This table covers 6 crystals that contain germanium. Listed are mean nearest-neighbour distance, effective electron mass, density and effective hole mass, calculated at the optB88-vdW level with VASP.

```
crystal            mean nearest-neighbour distance (Å)  electron mass (mₑ)  density (g/cm³)  hole mass (mₑ)
SiGe2SnO8 (Immm)                                1.8629               0.248             5.84            1.39
GeBi3SbS7 (P3m1)                                2.7604               0.242             5.75            0.46
Si3Ge2 (R-3m)                                   2.4005               0.273             3.49            0.15
GeBi2Te4 (R-3m)                                 3.0700               0.128             7.11            0.12
GeBi3SbTe7 (P3m1)                               3.0846               0.129             7.03            0.10
GeSb2Te4 (R-3m)                                 3.0296               0.123             6.13            0.07
```

The largest effective hole mass in the table belongs to SiGe2SnO8 at 1.39 mₑ, the smallest to GeSb2Te4 at 0.07 mₑ. Crystals with a larger effective hole mass mostly have a smaller mean nearest-neighbour distance. Compare GeBi3SbS7 and Si3Ge2: GeBi3SbS7 has the larger effective hole mass (0.46 mₑ, 0.15 mₑ), yet its mean nearest-neighbour distance of 2.7604 Å is larger than that of Si3Ge2, 2.4005 Å.